## Calculated volume per atom and density of crystals that contain oxygen

For 10 crystals that contain oxygen, the table gives volume per atom and density as calculated with PET-OMat-S in UPET 0.3.1.

```
crystal    structure  volume per atom (Å³)  density (g/cm³)
CuRh2O4       spinel                  11.3            7.016
Sr2TaAlO6      Fm-3m                  12.1            6.551
BaEuTi2O6     P4/mmm                  12.6            6.314
BaTiO3           R3m                  13.6            5.708
La2CoO4       I4/mmm                  13.7            6.952
PbCO3           Pnma                  14.0            6.317
La2ScBiO6     P4/mmm                  15.6            6.701
SiGePbO6          P2                  18.0            4.150
SnO2          P3_121                  18.0            4.633
Zr2SiGeO8        R3m                  24.9            2.286
```

As a rule, a higher density goes with a smaller volume per atom in this table. La2ScBiO6 runs against this: its density is higher than that of BaEuTi2O6 (6.701 g/cm³ against 6.314 g/cm³), yet its volume per atom, 15.6 Å³, is larger than the 12.6 Å³ of BaEuTi2O6.

The mean atomic mass explains it. For La2ScBiO6 it is 63 u, for BaEuTi2O6 only 48 u. With density given by mean atomic mass over volume per atom, the heavier atoms of La2ScBiO6 make it the denser crystal even though each atom takes up more room. La2CoO4 and Sr2TaAlO6 also go against the tendency. The density of La2CoO4 is higher, 6.952 g/cm³ compared with 6.551 g/cm³, but the volume per atom of La2CoO4 is larger, 13.7 Å³ compared with 12.1 Å³. Density equals mean atomic mass divided by volume per atom. La2CoO4 has the larger volume per atom, but its atoms average 57 u against 48 u for Sr2TaAlO6, which makes La2CoO4 the denser of the two. Looking at the volume per atom alone, the range runs from 11.3 Å³ for CuRh2O4 to 24.9 Å³ for Zr2SiGeO8.